For 7 crystals of space group P6_322, we calculated shear modulus and lattice parameter a with PET-OMAD-S in UPET 0.3.1. The results are in the table.

| crystal | shear modulus (GPa) | a (Å) |
|---|---|---|
| Hf3CN2 | 143.65 | 5.463 |
| Nb3C2N | 151.81 | 5.251 |
| Nb3CN2 | 166.75 | 5.191 |
| LiTaO3 | 128.23 | 4.965 |
| Al5W | 99.59 | 4.865 |
| Al5Mo | 93.33 | 4.875 |
| NbAl5 | 82.21 | 4.950 |

Crystals with a larger lattice parameter a mostly have a higher shear modulus as well. Hf3CN2 is an exception. Its lattice parameter a is larger than that of Nb3CN2 (5.463 Å against 5.191 Å), but its shear modulus is lower (143.65 GPa against 166.75 GPa).